# Computed maximum atomic spin moments for a set of crystals that contain chromium

Using GPAW 26.7.0, we computed the maximum atomic spin moments of 18 crystals that contain chromium at the PBE+D3(BJ) level. The results are listed in the table. Unlike the other columns, the mean atomic mass does not result from the calculations and is obtained from the formula alone.

| crystal | structure | max. spin moment of an atom (μB) | mean atomic mass (u) |
|---|---|---|---|
| Mn2CrO6 | Cmce | 2.783 | 28.65 |
| Mn3CrO8 | R-3m | 2.816 | 28.73 |
| CrNiO4 | C2/m | 1.824 | 29.11 |
| CrCo3O8 | R-3m | 1.361 | 29.73 |
| CrF2 | P2_1/c | 3.477 | 30.00 |
| VCrS4 | P-6m2 | 0.558 | 38.53 |
| NbCrS4 | Cm | 0.388 | 45.52 |
| CrBr2 | rutile | 3.462 | 70.60 |
| CrBr2 | P-1 | 3.384 | 70.60 |
| CrBr2 | C2/m | 3.434 | 70.60 |
| CrBr2 | CdI2 type | 3.449 | 70.60 |
| CrWAs2Cl2 | P-6m2 | 0.469 | 76.10 |
| Cr4Te3Se | P4mm | 0.383 | 83.72 |
| CrGeTe3 | R-3 | 2.804 | 101.49 |
| CrI2 | P2_1 | 3.385 | 101.93 |
| CrMoGe2Te6 | R3 | 2.804 | 105.88 |
| CrI3 | P3_112 | 2.804 | 108.17 |
| CrWGe2Te6 | R3 | 2.828 | 114.67 |

Among the crystals considered, CrF2 has the largest maximum atomic spin moment (3.477 μB), whereas Cr4Te3Se has the smallest maximum atomic spin moment (0.383 μB). Across the crystals listed, the maximum atomic spin moment gives no reliable indication of the mean atomic mass. Although the maximum atomic spin moment is almost identical for CrF2 (3.477 μB) and CrBr2 (rutile) (3.462 μB), the mean atomic mass differs markedly, at 30.00 u and 70.60 u, respectively. The 4 crystals that contain bromine have a mean maximum atomic spin moment of 3.432 μB, compared with 2.049 μB for the remaining crystals.